What follows are the calculated lattice parameter a and band gap of 9 crystals of space group R-3m. The method was revPBE+D3(BJ), and the program was Quantum ESPRESSO. Unlike the other columns, the mean atomic mass is not a calculated value. It is read off the formula. A known trait of revPBE+D3(BJ) is that its band gaps are usually smaller than measured ones.

| crystal | a (Å) | mean atomic mass (u) | band gap (eV) |
|---|---|---|---|
| Bi2Te3 | 4.3530 | 160.15 | 0.3 |
| Sb | 4.2990 | 121.76 | 0.0 |
| Bi2Se3 | 4.1197 | 130.97 | 0.1 |
| NaTlO2 | 3.3854 | 64.84 | 0.8 |
| TlAuO2 | 3.3727 | 108.34 | 0.0 |
| InCuO2 | 3.2967 | 52.59 | 0.4 |
| InAgO2 | 3.2835 | 63.67 | 0.4 |
| MgZnO2 | 3.0020 | 30.42 | 2.4 |
| AlAuO2 | 2.8379 | 63.99 | 0.0 |

Of all the crystals here, Bi2Te3 has the largest lattice parameter a, at 4.3530 Å. AlAuO2 has the smallest, at 2.8379 Å. The mean atomic mass and the lattice parameter a mostly move together. A higher mean atomic mass usually comes with a larger lattice parameter a. Compare AlAuO2 with InCuO2. The mean atomic mass is 63.99 u for AlAuO2 and 52.59 u for InCuO2. The lattice parameter a is 2.8379 Å for AlAuO2 and 3.2967 Å for InCuO2. So AlAuO2 has the higher mean atomic mass but the smaller lattice parameter a.